## Maximum atomic spin moment, formation energy and mean nearest-neighbour distance of crystals of four elements

The table lists the maximum atomic spin moment, formation energy and mean nearest-neighbour distance of 7 crystals of four elements. All values were calculated with PBEsol in Quantum ESPRESSO.

| crystal | structure | max. spin moment of an atom (μB) | formation energy (eV/atom) | mean nearest-neighbour distance (Å) |
|---|---|---|---|---|
| Mn2NiPdSb2 | P-62m | 3.560 | -0.015 | 2.5997 |
| MnFeNi3Pd3 | Amm2 | 3.513 | -0.089 | 2.5492 |
| MnFe2Co3Ni2 | Pmmm | 2.871 | 0.031 | 2.4332 |
| Cr2AlCuS6 | R3 | 2.215 | -0.648 | 2.3188 |
| La2GaRuO6 | P4/mmm | 0.294 | -2.397 | 2.0984 |
| Al4CdCuO8 | F-43m | 0.595 | -2.397 | 1.9387 |
| LaAlFe2O6 | R32 | 2.424 | -2.123 | 1.8948 |

- In most cases, a larger maximum atomic spin moment goes with a higher formation energy.
- Mn2NiPdSb2 and MnFe2Co3Ni2 go against this trend. The maximum atomic spin moment of Mn2NiPdSb2 is larger (3.560 μB against 2.871 μB). Yet its formation energy is lower: -0.015 eV/atom against 0.031 eV/atom.
- For the 3 crystals that contain oxygen, the formation energy averages -2.306 eV/atom. The remaining crystals average -0.180 eV/atom.